# Calculated density of states near the Fermi level and density of crystals of three elements

Listed below are 11 crystals of three elements together with their density of states near the Fermi level and density. These values were obtained from LDA calculations in CP2K.

```
crystal            DOS within 0.2 eV of the Fermi level (states/eV per atom)  density (g/cm³)
Mg3SiSe (P3m1)                                                         0.089             2.81
HgSiF6 (P4/mmm)                                                        0.084             4.09
CrHSe2 (Cmcm)                                                          0.172             4.96
ZrSeS (R3m)                                                            0.212             5.07
Mg3Cu3Sb4 (P-43m)                                                      0.420             5.27
GaSb2As3 (P3m1)                                                        0.235             5.29
Ga5Sb4As (R3m)                                                         0.034             5.67
RbMnBi (P4/nmm)                                                        0.615             6.19
Zr4CN3 (Cmmm)                                                          0.273             7.38
YInCu2 (Heusler)                                                       0.330             8.12
Ni2CuSn (F-43m)                                                        0.530             9.95
```

The data indicate that density and density of states near the Fermi level tend to increase together. A higher density is mostly accompanied by a higher density of states near the Fermi level. The tendency is not followed by Ga5Sb4As and CrHSe2. Here Ga5Sb4As has the higher density, 5.67 g/cm³ compared with 4.96 g/cm³, while its density of states near the Fermi level of 0.034 states/eV per atom is lower than the value of 0.172 states/eV per atom for CrHSe2. A second exception is given by Zr4CN3 and Mg3Cu3Sb4. Of the two, the higher density belongs to Zr4CN3 (7.38 g/cm³, against 5.27 g/cm³ for Mg3Cu3Sb4), while its density of states near the Fermi level of 0.273 states/eV per atom is nonetheless lower than the 0.420 states/eV per atom of Mg3Cu3Sb4. Of the crystals in the table, Ni2CuSn has the highest density, at 9.95 g/cm³, and Mg3SiSe has the lowest, at 2.81 g/cm³. Averaged over the 3 crystals that contain copper, the density is 7.78 g/cm³. For the others, the average is 5.18 g/cm³.

Calculations with LDA usually underestimate the volume slightly, and the density is accordingly slightly overestimated.